**Band gaps for a set of crystals that contain tin**

The values below are calculated, not measured. They give the band gaps of 10 crystals that contain tin, from r2SCAN runs in VASP 6.6.1. We did not relax the structures again. They had been relaxed with LDA before. Note one point about the mean atomic mass. It is taken from the formula, not calculated.

| crystal | structure | band gap (eV) | mean atomic mass (u) |
|---|---|---|---|
| Si3SnO8 | Cmmm | 4.5 | 27.6 |
| Be2SiSnN4 | I-42m | 3.5 | 27.6 |
| Cs2SnCl6 | Fm-3m | 3.0 | 66.4 |
| Ti3SnO8 | C2/m | 2.2 | 32.5 |
| BaSnO3 | cubic perovskite | 1.9 | 60.8 |
| CoNi3Sn8 | P4/mmm | 0.0 | 98.7 |
| Ce3Sn | Cu3Au type | 0.0 | 134.8 |
| CdSnN2 | R3m | 0.0 | 64.8 |
| CsSn4As3 | P4/mmm | 0.0 | 104.1 |
| Mn3Mo3Sn2 | Pm | 0.0 | 86.3 |

Split the table in two. The 3 crystals that contain oxygen have a mean band gap of 2.9 eV. The remaining ones average 0.9 eV. In most cases, a crystal with a larger band gap has a lower mean atomic mass. This is a tendency, not a law. BaSnO3 and Cs2SnCl6 are a counterexample. With 3.0 eV against 1.9 eV, Cs2SnCl6 has the larger band gap. But its mean atomic mass is higher: 66.4 u, against 60.8 u for BaSnO3.